**Density of states near the Fermi level and Fermi velocity, computed for crystals of space group P4/mmm**

VASP calculations with r2SCAN supplied the density of states near the Fermi level and Fermi velocity of the 15 crystals of space group P4/mmm tabulated below. Relaxed structures served as input, obtained beforehand with PBEsol. Being fixed by the formula, the mean atomic mass is listed for reference and was not calculated.

```json
[
  {"crystal": "TiCdPd2", "DOS within 0.2 eV of the Fermi level (states/eV per atom)": 0.704, "mean Fermi velocity (×10⁵ m/s)": 3.742, "mean atomic mass (u)": 93.28},
  {"crystal": "Al2CoW", "DOS within 0.2 eV of the Fermi level (states/eV per atom)": 0.498, "mean Fermi velocity (×10⁵ m/s)": 4.430, "mean atomic mass (u)": 74.18},
  {"crystal": "Co2NiRu", "DOS within 0.2 eV of the Fermi level (states/eV per atom)": 1.086, "mean Fermi velocity (×10⁵ m/s)": 2.929, "mean atomic mass (u)": 69.41},
  {"crystal": "InAg2Sb", "DOS within 0.2 eV of the Fermi level (states/eV per atom)": 0.340, "mean Fermi velocity (×10⁵ m/s)": 10.100, "mean atomic mass (u)": 113.08},
  {"crystal": "Ti2ZnNi", "DOS within 0.2 eV of the Fermi level (states/eV per atom)": 1.159, "mean Fermi velocity (×10⁵ m/s)": 2.204, "mean atomic mass (u)": 54.95},
  {"crystal": "GaBiN2", "DOS within 0.2 eV of the Fermi level (states/eV per atom)": 0.227, "mean Fermi velocity (×10⁵ m/s)": 8.435, "mean atomic mass (u)": 76.68},
  {"crystal": "TiMoN2", "DOS within 0.2 eV of the Fermi level (states/eV per atom)": 0.551, "mean Fermi velocity (×10⁵ m/s)": 5.554, "mean atomic mass (u)": 42.96},
  {"crystal": "ZrTaCN", "DOS within 0.2 eV of the Fermi level (states/eV per atom)": 0.304, "mean Fermi velocity (×10⁵ m/s)": 9.330, "mean atomic mass (u)": 74.55},
  {"crystal": "Al2CuIr", "DOS within 0.2 eV of the Fermi level (states/eV per atom)": 0.253, "mean Fermi velocity (×10⁵ m/s)": 7.325, "mean atomic mass (u)": 77.43},
  {"crystal": "LaMnAu2", "DOS within 0.2 eV of the Fermi level (states/eV per atom)": 0.560, "mean Fermi velocity (×10⁵ m/s)": 5.096, "mean atomic mass (u)": 146.95},
  {"crystal": "Fe3Ni", "DOS within 0.2 eV of the Fermi level (states/eV per atom)": 0.613, "mean Fermi velocity (×10⁵ m/s)": 3.764, "mean atomic mass (u)": 56.56},
  {"crystal": "NiRuSi2", "DOS within 0.2 eV of the Fermi level (states/eV per atom)": 0.294, "mean Fermi velocity (×10⁵ m/s)": 5.190, "mean atomic mass (u)": 53.98},
  {"crystal": "HgPbTe2", "DOS within 0.2 eV of the Fermi level (states/eV per atom)": 0.332, "mean Fermi velocity (×10⁵ m/s)": 5.987, "mean atomic mass (u)": 165.75},
  {"crystal": "ZrHfGe2", "DOS within 0.2 eV of the Fermi level (states/eV per atom)": 0.203, "mean Fermi velocity (×10⁵ m/s)": 4.791, "mean atomic mass (u)": 103.74},
  {"crystal": "LaMnAg2", "DOS within 0.2 eV of the Fermi level (states/eV per atom)": 0.594, "mean Fermi velocity (×10⁵ m/s)": 4.688, "mean atomic mass (u)": 102.40}
]
```

In most cases, a crystal whose Fermi velocity is higher has a lower density of states near the Fermi level. InAg2Sb runs against this tendency: its Fermi velocity of 10.100 ×10⁵ m/s is higher than that of ZrHfGe2 (4.791 ×10⁵ m/s), yet its density of states near the Fermi level, 0.340 states/eV per atom, is higher than the 0.203 states/eV per atom of ZrHfGe2.